## Crystals of space group P3m1 that contain sulfur: band gap and lattice parameter a

We calculated the band gap and lattice parameter a of 11 crystals of space group P3m1 that contain sulfur with LDA, using Quantum ESPRESSO 7.5, and collected the results in the table below.

```
crystal       band gap (eV)  a (Å)
ReWSeS3               0.000   3.11
NbWSeS3               0.000   3.23
Re2Te2SeS             0.000   3.24
TiSeS                 0.000   3.37
Pt2Se3S               0.000   3.69
In2CS                 0.000   3.75
PdTeS                 0.000   3.79
ZnHgS2                0.307   3.90
Zn3CdTe2SeS           0.000   4.09
ZnCdHg2Te2S2          0.000   4.24
ScInGeS               0.000   4.32
```

Sorting by lattice parameter a leaves the band gap scattered without a visible pattern. The lattice parameter a is largest for ScInGeS (4.32 Å) and smallest for ReWSeS3 (3.11 Å).